**Overview of formation energy and volume per atom in crystals of two elements**

The values of formation energy and volume per atom shown here for 11 crystals of two elements come from RPBE calculations carried out in SIESTA. Measured volumes are usually slightly smaller than those from RPBE, so the densities here are likely to be slightly low.

| crystal | formation energy (eV/atom) | volume per atom (Å³) |
|---|---|---|
| TiO2 (P4_2/mnm) | −2.938 | 10.886 |
| SiO2 (P6_222) | −2.472 | 14.174 |
| ScN (P6_3/mmc) | −1.916 | 13.846 |
| Al2Ni (Immm) | −0.398 | 13.556 |
| NiSi (NiAs type) | −0.316 | 13.233 |
| Al3Mo (I4/mmm) | −0.259 | 15.290 |
| LiAg2 (P-62m) | −0.169 | 17.185 |
| HfMo2 (cubic Laves) | −0.165 | 18.455 |
| Mg5Cd (P-62m) | −0.052 | 22.757 |
| Ru3W2 (R-3m) | 0.163 | 15.105 |
| ZnN2 (I4/mmm) | 1.101 | 21.185 |

Of all the entries, Mg5Cd comes out with the largest volume per atom (22.757 Å³) and TiO2 with the smallest volume per atom (10.886 Å³). There is a general tendency here: where the formation energy is higher, the volume per atom is usually larger as well. One exception is NiSi against SiO2: NiSi has the higher formation energy (−0.316 eV/atom against −2.472 eV/atom), yet its volume per atom is smaller, at 13.233 Å³ compared with 14.174 Å³. Another counter-example: although Ru3W2 has a higher formation energy than LiAg2 (0.163 eV/atom and −0.169 eV/atom respectively), its volume per atom is smaller, at 15.105 Å³ compared with 17.185 Å³.